Data set of sheets that contain gallium with mean nearest-neighbour distance, layer spacing and effective electron mass

This table lists 7 sheets that contain gallium with their mean nearest-neighbour distance, layer spacing and effective electron mass. All values were calculated with r2SCAN+D3(BJ) in VASP.

\begin{tabular}{lrrrr}
\hline
crystal & form & mean nearest-neighbour distance (Å) & layer spacing (Å) & electron mass (mₑ) \\
\hline
GaS & 3 layers & 2.33 & 7.7656 & 0.490 \\
GaInS3 & 2 layers & 2.33 & 9.6551 & 0.297 \\
GaInS2 & 2 layers & 2.43 & 7.8969 & 0.221 \\
Ga2TeS & 2 layers & 2.46 & 8.0827 & 0.206 \\
GaTe & 3 layers & 2.55 & 8.4773 & 0.264 \\
GaInSe2 & 3 layers & 2.56 & 8.2790 & 0.151 \\
GaIn3Te4 & 2 layers & 2.73 & 8.8307 & 0.181 \\
\hline
\end{tabular}

At the top end of the effective electron mass range stands GaS with 0.490 mₑ. The bottom end is GaInSe2 with 0.151 mₑ. As a tendency, mean nearest-neighbour distance drops as effective electron mass grows. Entries with a larger effective electron mass generally show a smaller mean nearest-neighbour distance. Not every pair follows this. GaTe has a larger effective electron mass than GaInS2, 0.264 mₑ against 0.221 mₑ, yet its mean nearest-neighbour distance is larger: 2.55 Å against 2.43 Å. Of the entries, 4 contain indium. Their mean effective electron mass is 0.212 mₑ, while the remaining crystals average 0.320 mₑ.